### Crystals that contain germanium: mean nearest-neighbour distance and reflectance at 589 nm

Here are 13 crystals that contain germanium with their mean nearest-neighbour distance and reflectance at 589 nm. The values come from PBEsol calculations run in VASP 6.6.1.

```
crystal	structure	mean nearest-neighbour distance (Å)	reflectance at 589 nm (%)
Zn2GeO4	I-42d	1.823	14.33
SiGe6O8	F-43m	1.831	17.57
GeSiO3	cubic perovskite	1.936	23.92
ZnCu2GeS4	I-4	2.268	27.18
ZnCu2GeSe4	I-42m	2.389	27.72
Zn2Cu4GeSnSe8	Amm2	2.403	29.04
Zn2Cu4SiGeSe8	Amm2	2.365	29.28
Ge2PN3	P2_1	1.673	37.06
IrGe	Pnma	2.482	44.55
GeSnP2	I-42d	2.447	53.74
TiCoGe	P-62m	2.438	55.89
NiGe	Pnma	2.324	56.82
GePbP2	I-42d	2.471	58.12
```

Crystals with a larger mean nearest-neighbour distance mostly have a higher reflectance at 589 nm as well, though not in every case. This does not hold for ZnCu2GeS4 and Ge2PN3, though: the mean nearest-neighbour distance of ZnCu2GeS4 is larger (2.268 Å compared with 1.673 Å), yet its reflectance at 589 nm is lower than that of Ge2PN3 (27.18 % compared with 37.06 %). A further exception: Zn2Cu4GeSnSe8 has a larger mean nearest-neighbour distance than NiGe (2.403 Å and 2.324 Å), and still its reflectance at 589 nm of 29.04 % is lower than the 56.82 % of NiGe. The highest reflectance at 589 nm belongs to GePbP2 (58.12 %), the lowest to Zn2GeO4 (14.33 %). Mean reflectance at 589 nm: 18.61 % for the 3 crystals that contain oxygen, 41.94 % for all others.